For 9 crystals of space group P4/mmm the elastic constant C12, volume per atom and elastic constant C13 were computed with PBEsol, using the unnamed plane-wave code, and the results are listed below.

```json
[
  {"crystal": "NiAuSn4", "C12 (GPa)": 78.0, "volume per atom (Å³)": 22.3, "C13 (GPa)": 68.0},
  {"crystal": "FeSi2", "C12 (GPa)": 83.0, "volume per atom (Å³)": 12.2, "C13 (GPa)": 104.3},
  {"crystal": "Ti2NbAl5", "C12 (GPa)": 109.7, "volume per atom (Å³)": 15.7, "C13 (GPa)": 69.9},
  {"crystal": "TiAl6W", "C12 (GPa)": 121.9, "volume per atom (Å³)": 15.1, "C13 (GPa)": 56.0},
  {"crystal": "ZrHfSiC", "C12 (GPa)": 141.0, "volume per atom (Å³)": 15.6, "C13 (GPa)": 59.2},
  {"crystal": "Al2NiRh", "C12 (GPa)": 147.4, "volume per atom (Å³)": 12.5, "C13 (GPa)": 161.8},
  {"crystal": "ZrTaGe2", "C12 (GPa)": 164.0, "volume per atom (Å³)": 18.5, "C13 (GPa)": 37.9},
  {"crystal": "Fe6AuPt", "C12 (GPa)": 165.0, "volume per atom (Å³)": 12.6, "C13 (GPa)": 173.4},
  {"crystal": "HfNbGe2", "C12 (GPa)": 165.3, "volume per atom (Å³)": 18.4, "C13 (GPa)": 39.7}
]
```

Looking at the volume per atom, the range runs from 12.2 Å³ for FeSi2 up to 22.3 Å³ for NiAuSn4. On the whole, the volume per atom goes down as the elastic constant C13 goes up: where the elastic constant C13 is higher, the volume per atom is usually smaller. An example that does not fit is NiAuSn4 against TiAl6W: 68.0 GPa against 56.0 GPa in elastic constant C13, but 22.3 Å³ against 15.1 Å³ in volume per atom, so the volume per atom of NiAuSn4 is larger.